We report the calculated band gap and electron affinity of 18 films that contain antimony. All values come from LDA runs in VASP 6.6.1.

<table>
<tr><th>crystal</th><th>crystal structure</th><th>film</th><th>band gap (eV)</th><th>electron affinity (eV)</th></tr>
<tr><td>In3Sb2P(110)</td><td>–</td><td>14 Å, P at the surface</td><td>0.29</td><td>4.573</td></tr>
<tr><td>AlIn2Sb2As(010)</td><td>Imm2</td><td>19.8 Å</td><td>0.35</td><td>4.421</td></tr>
<tr><td>InSb(110)</td><td>zinc blende</td><td>9.1 Å</td><td>0.67</td><td>4.071</td></tr>
<tr><td>IrSbS(110)</td><td>Pmn2_1</td><td>12.1 Å</td><td>0.30</td><td>4.833</td></tr>
<tr><td>CdSb(100)</td><td>Pbca</td><td>12.8 Å</td><td>0.58</td><td>4.242</td></tr>
<tr><td>AlGaSbAs(11-20)</td><td>P3m1</td><td>6.2 Å</td><td>0.40</td><td>4.869</td></tr>
<tr><td>Bi3SbTe4S2(010)</td><td>Cm</td><td>8.4 Å</td><td>0.37</td><td>4.447</td></tr>
<tr><td>Sb4Te3Se3(010)</td><td>Cm</td><td>4.1 Å</td><td>1.19</td><td>3.813</td></tr>
<tr><td>AlInSbP(11-20)</td><td>R3m</td><td>4.2 Å</td><td>1.63</td><td>3.903</td></tr>
<tr><td>GaInSbAs(11-20)</td><td>R3m</td><td>8.5 Å</td><td>0.74</td><td>4.193</td></tr>
<tr><td>LiZnSb(11-20)</td><td>P6_3mc</td><td>8.7 Å</td><td>0.62</td><td>3.576</td></tr>
<tr><td>Li3Sb(11-20)</td><td>P6_3/mmc</td><td>9.1 Å</td><td>0.67</td><td>3.514</td></tr>
<tr><td>InAlSb2(11-20)</td><td>R3m</td><td>11.1 Å</td><td>0.51</td><td>4.387</td></tr>
<tr><td>In5Bi2Sb3(110)</td><td>–</td><td>11 Å, Bi at the surface</td><td>0.41</td><td>3.954</td></tr>
<tr><td>Ge2Sb2Se5(010)</td><td>Cm</td><td>11.2 Å</td><td>0.45</td><td>4.246</td></tr>
<tr><td>CaZn2Sb2(11-20)</td><td>P-3m1</td><td>4.4 Å</td><td>1.22</td><td>3.560</td></tr>
<tr><td>In5Sb3As2(110)</td><td>–</td><td>11 Å, As at the surface</td><td>0.44</td><td>4.385</td></tr>
<tr><td>Al2Ga2In2SbAs5(11-20)</td><td>–</td><td>8 Å, Sb at the surface</td><td>0.91</td><td>4.237</td></tr>
</table>

AlInSbP(11-20) has the largest band gap in the table at 1.63 eV, while In3Sb2P(110) has the smallest at 0.29 eV. Crystals with a larger band gap tend to have a smaller electron affinity. CdSb(100) departs from this trend: its band gap of 0.58 eV exceeds the 0.41 eV of In5Bi2Sb3(110), yet its electron affinity of 4.242 eV is larger than the 3.954 eV of In5Bi2Sb3(110). The comparison of AlInSbP(11-20) with Li3Sb(11-20) shows the same kind of deviation, as AlInSbP(11-20) has a larger band gap, 1.63 eV compared with 0.67 eV, and nevertheless a larger electron affinity, 3.903 eV compared with 3.514 eV.